### Formation energy and elastic constant C12 computed for crystals that contain hafnium

This file covers 10 crystals that contain hafnium. Their formation energy and elastic constant C12 are results of calculations with PBEsol in ABINIT, not measured values.

| crystal | structure | formation energy (eV/atom) | C12 (GPa) |
|---|---|---|---|
| HfNiGe | half-Heusler | -0.801 | 99 |
| HfTa2C3 | I4/mmm | -0.814 | 228 |
| HfNiSi | half-Heusler | -0.852 | 103 |
| HfPtGe | half-Heusler | -1.010 | 135 |
| HfC | rock salt | -1.024 | 107 |
| Hf4O | Pm-3m | -1.112 | 107 |
| HfN | rock salt | -1.946 | 111 |
| HfGeO4 | I-4m2 | -2.571 | 102 |
| HfPbO3 | cubic perovskite | -2.577 | 94 |
| HfO2 | P4_2/nmc | -3.585 | 243 |

Within the present data, the formation energy gives little indication of the elastic constant C12. HfNiGe and HfTa2C3 have nearly the same formation energy (-0.801 eV/atom and -0.814 eV/atom) but clearly different values of the elastic constant C12 (99 GPa and 228 GPa). Of the crystals listed, HfO2 has the highest elastic constant C12 (243 GPa) and HfPbO3 the lowest (94 GPa).